Formation energy and electronic permittivity of crystals that contain rubidium

For 15 crystals that contain rubidium, the formation energy and electronic permittivity were calculated with PBEsol, using Quantum ESPRESSO 7.5. The results are given in the following table.

| crystal | formation energy (eV/atom) | electronic relative permittivity |
|---|---|---|
| Cs3RbH4 (Pm-3m) | -0.202 | 3.210 |
| Cs2RbKS6 (Cm) | -0.866 | 4.146 |
| RbKTe (half-Heusler) | -0.985 | 3.536 |
| CsRbSnCl6 (F-43m) | -1.585 | 2.972 |
| CsRbI2 (P-3m1) | -1.657 | 2.889 |
| Rb4I3Br (Pm-3m) | -1.693 | 2.797 |
| Rb4I3F (Pm-3m) | -1.764 | 2.636 |
| Rb3NaBr4 (Pm-3m) | -1.776 | 2.648 |
| RbBr (P6_3/mmc) | -1.819 | 2.201 |
| RbCl (rock salt) | -1.994 | 2.392 |
| Rb4Cl3F (Pm-3m) | -2.104 | 2.311 |
| Rb4IF3 (Pm-3m) | -2.153 | 2.247 |
| Rb4BrF3 (Pm-3m) | -2.320 | 2.209 |
| Rb4ClF3 (Pm-3m) | -2.413 | 2.179 |
| RbKMg2F6 (Fm-3m) | -3.290 | 2.181 |

- The formation energy and the electronic permittivity tended to rise together: where the formation energy was higher, the electronic permittivity was usually higher as well.
- An exception to this tendency was RbBr: its formation energy was higher than that of Rb4Cl3F (-1.819 eV/atom against -2.104 eV/atom), yet its electronic permittivity was lower (2.201 against 2.311).
- A mean electronic permittivity of 3.304 was found for the 4 crystals that contain caesium, and one of 2.485 for the rest.